Below are 18 oxygen vacancies with their gap between filled and empty levels, outward shift of the neighbours, maximum shift of a host atom and defect formation energy. The values come from calculations with r2SCAN, run in the unnamed code.

```
crystal     crystal structure                                                    defect  gap between filled and empty levels (eV)  mean outward shift of neighbours (Å)  max. shift of a host atom (Å)  defect formation energy (eV)
In2SiGeO7                  Cm                 O vacancy (site 4 of 5), cell of 32 atoms                                       2.0                                  -0.1                            0.2                           5.7
Sr2GaSbO6                I4/m                 O vacancy (4-fold site), cell of 39 atoms                                       1.9                                   0.0                            0.2                           3.9
Ca2GeO4                P2_1/c                 O vacancy (site 4 of 4), cell of 27 atoms                                       3.5                                  -0.4                            0.4                           3.9
NaInW2O8                   P2                 O vacancy (site 3 of 4), cell of 23 atoms                                       1.8                                  -0.2                            0.7                           4.3
Y2ScAlO6                   R3  O vacancy (next to 1 Al, 1 Sc and 2 Y), cell of 39 atoms                                       1.8                                   0.0                            0.1                           7.0
Al3GaO6                    Cm                 O vacancy (site 2 of 6), cell of 39 atoms                                       3.5                                  -0.1                            0.1                           6.8
MgZn2O3                  Pmm2                 O vacancy (site 4 of 4), cell of 23 atoms                                       1.5                                  -0.1                            0.2                           5.2
Mg2Al3InO8                 Cm                 O vacancy (site 7 of 8), cell of 55 atoms                                       2.5                                   0.0                            0.0                           6.8
CaMo2PbO8                 I-4                 O vacancy (site 2 of 2), cell of 23 atoms                                       1.0                                   0.0                            0.3                           5.1
LiTaO3                    R3c                               O vacancy, cell of 39 atoms                                       0.9                                   0.0                            0.1                           6.9
K2O              antifluorite                               O vacancy, cell of 47 atoms                                       1.0                                   0.2                            0.2                           1.4
ScAlO3                    R3c                               O vacancy, cell of 69 atoms                                       2.2                                   0.0                            0.1                           7.1
Mg2ZnCdO4                  Cm                 O vacancy (site 2 of 8), cell of 31 atoms                                       1.6                                   0.0                            0.5                           4.5
K2WO4                    C2/m                 O vacancy (site 1 of 3), cell of 27 atoms                                       2.9                                   0.3                            0.4                           5.1
ZrO2                 P4_2/nmc                               O vacancy, cell of 47 atoms                                       1.4                                  -0.1                            0.2                           0.6
Al2Ga2SnO8               C2/m                 O vacancy (site 3 of 4), cell of 38 atoms                                       2.4                                  -0.2                            0.2                           6.3
YTaSi2O8                I-4m2                 O vacancy (site 1 of 2), cell of 35 atoms                                       2.1                                  -0.2                            0.2                           6.1
MgZnO2                  P-4m2                               O vacancy, cell of 31 atoms                                       2.6                                  -0.1                            0.2                           5.2
```

Most pairs of crystals follow one pattern. The one with the higher defect formation energy has the smaller maximum shift of a host atom. An exception is the O vacancy in K2WO4. It has a higher defect formation energy than the O vacancy in ZrO2 (5.1 eV and 0.6 eV), yet a larger maximum shift of a host atom (0.4 Å and 0.2 Å). The O vacancy in ScAlO3 has the highest defect formation energy in the table, 7.1 eV. The O vacancy in ZrO2 has the lowest defect formation energy, 0.6 eV. Defect energies are for neutral defects. Atoms are taken from or given to the pure elements.